### Point defects in crystals that contain oxygen: maximum atomic spin moment and maximum gap near the Fermi level

The table below lists the maximum atomic spin moment and maximum gap near the Fermi level of 7 point defects in crystals that contain oxygen, calculated with mBEEF in VASP 6.6.1. The crystal structures used here had been relaxed beforehand with r2SCAN.

| crystal | crystal structure | defect | max. spin moment of an atom (μB) | max. gap near the Fermi level (eV) |
|---|---|---|---|---|
| BiFeO3 | R3c | Cr-doped, cell of 40 atoms | 3.98 | 1.713 |
| LiLa2FeO6 | R-3 | Ir-doped, cell of 40 atoms | 2.40 | 0.356 |
| BaCu2O2 | I4_1/amd | Ni-doped, cell of 30 atoms | 0.91 | 1.331 |
| SnO2 | P4_2/mnm | Co-doped, cell of 24 atoms | 0.74 | 0.483 |
| ZrO2 | P2_1/c | Ca-doped, cell of 24 atoms | 0.55 | 3.355 |
| ZnSiO3 | R-3 | Au-doped, cell of 40 atoms | 0.52 | 2.308 |
| LuScB2O6 | R-3 | Lu vacancy, cell of 39 atoms | 0.32 | 4.531 |

The table suggests that the maximum atomic spin moment generally runs against the maximum gap near the Fermi level: crystals whose maximum gap near the Fermi level is larger mostly have a maximum atomic spin moment that is smaller. Looking closely, Cr-doped BiFeO3 and Co-doped SnO2 do not fit the pattern. The maximum gap near the Fermi level is 1.713 eV for Cr-doped BiFeO3 and 0.483 eV for Co-doped SnO2, while the maximum atomic spin moment is 3.98 μB for Cr-doped BiFeO3 and 0.74 μB for Co-doped SnO2, so the maximum atomic spin moment of Cr-doped BiFeO3 is larger. The maximum gap near the Fermi level ranges from 0.356 eV for Ir-doped LiLa2FeO6 up to 4.531 eV for the Lu vacancy in LuScB2O6.